### Computed Debye temperature, volume per atom and elastic constant C11 for a set of crystals of space group P-4m2

We report the Debye temperature, volume per atom and elastic constant C11 of 11 crystals of space group P-4m2, calculated at the MACE-MPA-0+D3(BJ) level with MACE.

```
crystal,elastic Debye temperature (K),volume per atom (Å³),C11 (GPa)
In2SbP,201,30.10,84
AlTlSb2,174,32.56,80
GaIn3Bi2As2,165,31.66,73
InAgSe2,136,27.83,65
GaAlSb2,251,28.80,101
Al3BP2N2,698,12.72,228
GaIn3As2P2,257,25.73,106
YAlN2,343,13.89,236
Al2GaInSb4,230,30.20,93
Al2GaInP4,405,21.55,156
InAlSb2,212,31.63,86
```

In broad terms, the Debye temperature tends to be lower where the volume per atom is larger. Comparing InAlSb2 with InAgSe2 illustrates a departure from the trend. With a volume per atom of 31.63 Å³ against 27.83 Å³, InAlSb2 might be expected to follow the pattern, yet its Debye temperature of 212 K is higher than the 136 K found for InAgSe2.

The largest volume per atom in the table belongs to AlTlSb2 (32.56 Å³), and the smallest to Al3BP2N2 (12.72 Å³). The 5 crystals that contain antimony have a mean volume per atom of 30.66 Å³, compared with 22.23 Å³ for the remainder.